In the following table I have gathered the band gap and volume per atom of 14 crystals of space group Pm, which were obtained from r2SCAN+rVV10 calculations carried out in VASP.

| crystal | band gap (eV) | volume per atom (Å³) |
|---|---|---|
| Pb4Te2SeS | 0.8 | 31.23 |
| Ga4Tl4Se7S | 0.5 | 27.09 |
| Sn4Te2Se3SO2 | 0.0 | 26.31 |
| Ge4Te3S | 0.2 | 26.04 |
| Re3WTe7S | 0.0 | 24.90 |
| MgPbSeS | 0.4 | 24.65 |
| V3WTe7Se | 0.0 | 24.19 |
| ZrHfSe2S2 | 0.9 | 23.99 |
| HfSn3SeS7 | 0.2 | 23.37 |
| ReMo3Te4Se4 | 0.0 | 23.03 |
| PtSnSe2S2 | 0.8 | 22.33 |
| Al3B5As8 | 0.0 | 16.85 |
| Mg2ZnSn3O6 | 1.3 | 15.44 |
| TiPtIr2Si4 | 0.0 | 15.10 |

Knowing the band gap of a crystal in this table does not give a clear indication of its volume per atom. Among the 9 crystals that contain sulfur, the volume per atom averages 25.55 Å³, whereas the other crystals average 18.92 Å³. Of all the crystals in the table, Pb4Te2SeS has the largest volume per atom at 31.23 Å³, while TiPtIr2Si4 has the smallest volume per atom at 15.10 Å³. Whether all of these crystals can be made is not something these calculations can show, and some of them are purely hypothetical.